Below are 7 crystals of space group P3m1. For each, the elastic constant C11, lattice parameter a and longitudinal speed of sound are given. The values come from PBEsol calculations in the unnamed plane-wave code.

| crystal | C11 (GPa) | a (Å) | longitudinal speed of sound (km/s) |
|---|---|---|---|
| TaNb3CN3 | 292.47 | 3.1772 | 6.2 |
| MgZn2O3 | 199.84 | 3.2503 | 6.4 |
| AlInAsP | 116.24 | 4.0626 | 5.1 |
| NbMo3CN3 | 637.52 | 2.8718 | 8.9 |
| ZrMo3CN3 | 584.22 | 2.9020 | 8.6 |
| HfTiNbN3 | 509.32 | 3.0926 | 7.4 |
| MgCd2O3 | 131.19 | 3.4776 | 4.9 |

The longitudinal speed of sound ranges from 4.9 km/s for MgCd2O3 to 8.9 km/s for NbMo3CN3. In most cases a higher longitudinal speed of sound goes with a smaller lattice parameter a. This is a tendency, not a law. Compare MgZn2O3 and TaNb3CN3. The longitudinal speed of sound of MgZn2O3 is higher: 6.4 km/s against 6.2 km/s. But its lattice parameter a is larger: 3.2503 Å against 3.1772 Å.